For 10 crystals of space group C222 that contain selenium, the formation energy, lattice parameter c, density and volume per atom were calculated with UPET 0.3.1 at the PET-OMAD-S level. The results are given in the table.

```
crystal,formation energy (eV/atom),c (Å),density (g/cm³),volume per atom (Å³)
Al4Cu2AsPSe4,-0.56,5.5482,4.25,21.36
Ga4Cu2AsPSe4,-0.42,5.5569,5.35,21.42
Zn5TeSeS3,-0.68,5.5663,4.88,21.43
Sc4Cu2AsPSe4,-0.93,5.8622,4.13,24.41
Zn6Te4SeS,-0.49,5.8891,5.51,25.45
In4Cu2AsPSe4,-0.33,5.8958,5.59,24.97
Cd2TeSe,-0.46,6.2867,5.77,31.05
Ga3Ge2BiSe8,-0.25,7.8373,6.13,23.11
Sc2In2GeSnSe8,-0.78,7.8441,5.59,24.24
Ge2BiSb3Se8,-0.18,8.0427,6.23,25.71
```

A higher density is, in most cases, accompanied by a larger lattice parameter c. Ga4Cu2AsPSe4 goes against this: its density is higher than that of Sc4Cu2AsPSe4 (5.35 g/cm³ against 4.13 g/cm³), yet its lattice parameter c is smaller (5.5569 Å against 5.8622 Å).

A pair with closely matching densities is formed by Zn6Te4SeS (5.51 g/cm³) and Sc2In2GeSnSe8 (5.59 g/cm³). Their lattice parameters c are nevertheless clearly apart, at 5.8891 Å and 7.8441 Å. When the crystals are divided according to whether they contain germanium, mean lattice parameters c of 7.9080 Å (for the 3 that do) and 5.8007 Å (for the others) are found. Among the crystals listed, the lattice parameter c is largest for Ge2BiSb3Se8, at 8.0427 Å, and smallest for Al4Cu2AsPSe4, at 5.5482 Å.